## Lattice parameter a and density of states near the Fermi level of crystals of space group P-62m that contain tin

The table below lists the lattice parameter a and density of states near the Fermi level of 6 crystals of space group P-62m that contain tin. All values were calculated with r2SCAN using the unnamed code.

```
crystal  a (Å)  DOS within 0.2 eV of the Fermi level (states/eV per atom)
HfAgSn    7.03                                                        0.8
Sn        9.27                                                        0.6
ZrHfSn    7.74                                                        0.5
ScAgSn    7.15                                                        0.2
YAgSn     7.40                                                        0.1
LuAgSn    7.27                                                        0.1
```

Of all the crystals listed, Sn has the largest lattice parameter a, at 9.27 Å. The smallest lattice parameter a belongs to HfAgSn, at 7.03 Å. Knowing the lattice parameter a of a crystal here tells us little about its density of states near the Fermi level.